Point defects in crystals that contain silicon: maximum gap near the Fermi level and change in volume per atom

We calculate the maximum gap near the Fermi level and change in volume per atom of 7 point defects in crystals that contain silicon with PBEsol, using VASP, and collect the results in the table below.

```
crystal    crystal structure                                         defect  max. gap near the Fermi level (eV)  change in volume (%)
SiGeO4                  Pmmm                                         25% Fe                                0.39                  -0.9
OsSi                      R3  25% Ir, +1% biaxial strain in the (111) plane                                0.42                   0.6
TiSiC2                  P3m1                      B-doped, cell of 36 atoms                                0.44                  -1.8
SiC                     P3m1                                           5% N                                1.25                  -0.5
Na2CdSiO4             C222_1                     Ge-doped, cell of 32 atoms                                2.34                   1.5
Mg2SiSnO6                 R3                     Sb-doped, cell of 40 atoms                                2.73                   4.7
Mg2TiSiO6                 R3                     Nb-doped, cell of 40 atoms                                3.44                   1.4
```

- The maximum gap near the Fermi level and the change in volume per atom follow a common tendency, with a larger maximum gap near the Fermi level generally going with a larger change in volume per atom.
- B-doped TiSiC2 departs from this trend: its maximum gap near the Fermi level is larger than that of SiGeO4 with 25% Fe (0.44 eV against 0.39 eV), yet its change in volume per atom is smaller (-1.8 % against -0.9 %).
- The change in volume per atom ranges from -1.8 % for B-doped TiSiC2 to 4.7 % for Sb-doped Mg2SiSnO6.
- For the 4 crystals that contain oxygen, we find a mean change in volume per atom of 1.7 %. The remaining crystals average -0.6 %.